Elastic constant C33 and bulk modulus in a set of crystals of space group P3m1

The table below lists elastic constant C33 and bulk modulus for 15 crystals of space group P3m1, calculated with PET-OMat-S in UPET. The mean atomic mass is fixed by the formula and is not an output of the calculations.

| crystal | mean atomic mass (u) | C33 (GPa) | bulk modulus (GPa) |
|---|---|---|---|
| Sr4AlGa3Si4H4 | 44 | 63.9 | 51.2 |
| Y2MgAu2Sn | 119 | 72.3 | 64.3 |
| Cd2SeS | 84 | 80.4 | 48.6 |
| ZnCdSe2 | 84 | 91.3 | 48.5 |
| Zn5Hg3Se8 | 98 | 94.8 | 48.5 |
| GaTlAsP | 95 | 112.7 | 51.4 |
| Be2HgTe2S | 84 | 122.7 | 48.7 |
| CuAg | 86 | 167.4 | 108.2 |
| TaSi2Ge2C | 66 | 227.8 | 102.2 |
| Hf3NbFe8 | 90 | 232.2 | 111.5 |
| ZrHfTi2Cr8 | 65 | 271.2 | 182.5 |
| Si3GeSn2C4 | 44 | 302.5 | 129.6 |
| Fe3Ni2Rh | 65 | 344.6 | 179.0 |
| Zr2Si3C5 | 33 | 365.6 | 163.0 |
| AlInB4N6 | 22 | 671.9 | 241.2 |

The mean bulk modulus is 48.5 GPa for the 3 crystals that contain selenium and 119.4 GPa for the rest. In most pairs of crystals, the one with the higher elastic constant C33 also has the higher bulk modulus.

The tendency does not hold for Zn5Hg3Se8 and Sr4AlGa3Si4H4. Although Zn5Hg3Se8 has the higher elastic constant C33, 94.8 GPa compared with 63.9 GPa, its bulk modulus of 48.5 GPa is lower than the 51.2 GPa of Sr4AlGa3Si4H4. The same kind of departure appears for Be2HgTe2S and Y2MgAu2Sn. Here Be2HgTe2S reaches a higher elastic constant C33, 122.7 GPa as opposed to 72.3 GPa, and still its bulk modulus is lower, at 48.7 GPa compared with 64.3 GPa for Y2MgAu2Sn.